# Calculated density and band gap for crystals of space group Pm-3m that contain selenium

Below you'll find 8 crystals of space group Pm-3m that contain selenium with their density and band gap. These are calculated values. The method was PBEsol, run in VASP 6.6.1. Unlike the other columns, the mean atomic mass is fixed by the formula.

| crystal | density (g/cm³) | mean atomic mass (u) | band gap (eV) |
|---|---|---|---|
| ZnPb3Se4 | 7.9 | 125.4 | 0.000 |
| Ba4TeSe3 | 5.1 | 114.2 | 1.699 |
| La4PSe3 | 6.3 | 102.9 | 0.000 |
| Y3BiSe4 | 6.7 | 98.9 | 0.000 |
| Sr4TeSe3 | 4.7 | 89.4 | 1.868 |
| Se | 6.0 | 79.0 | 0.000 |
| Ca4TeSe3 | 4.0 | 65.6 | 1.709 |
| Mg4TeSe3 | 4.4 | 57.7 | 1.202 |

Band gap and density mostly move in opposite directions. Where the band gap is larger, the density is usually lower. Ba4TeSe3 is one case that doesn't fit. Its band gap of 1.699 eV is larger than the 1.202 eV of Mg4TeSe3. Its density of 5.1 g/cm³ is higher than the 4.4 g/cm³ of Mg4TeSe3. In the series Mg4TeSe3 1.202 eV, Ca4TeSe3 1.709 eV, Sr4TeSe3 1.868 eV, Ba4TeSe3 1.699 eV, one element moves down its group. The band gap goes up at some steps and down at others.